# Crystals of two elements and their shear modulus, density, elastic constant C33 and elastic constant C11

The table below lists the shear modulus, density, elastic constant C33 and elastic constant C11 of 8 crystals of two elements, all calculated at the LDA level with VASP.

| crystal | structure | shear modulus (GPa) | density (g/cm³) | C33 (GPa) | C11 (GPa) |
|---|---|---|---|---|---|
| Sn3N4 | P6_3/m | 31.95 | 6.03 | 270 | 148 |
| GeSe | R3m | 37.79 | 5.88 | 66 | 128 |
| CoAg | WC type | 56.77 | 10.44 | 271 | 279 |
| MoSn2 | P6_222 | 83.55 | 9.83 | 291 | 252 |
| Si3Ge | P-4m2 | 60.80 | 3.20 | 150 | 180 |
| HgH2 | rutile | 9.17 | 8.36 | 41 | 27 |
| WN | WC type | 189.66 | 16.47 | 780 | 712 |
| ZnS | wurtzite | 36.35 | 4.33 | 162 | 137 |

There is a general tendency for the density to be higher in those crystals whose elastic constant C33 is higher. Compare ZnS with HgH2: the elastic constant C33 is higher for ZnS (162 GPa, against 41 GPa), whereas the density is lower (4.33 g/cm³, against 8.36 g/cm³). No crystal in the table exceeds WN in density (16.47 g/cm³), and none falls below Si3Ge (3.20 g/cm³).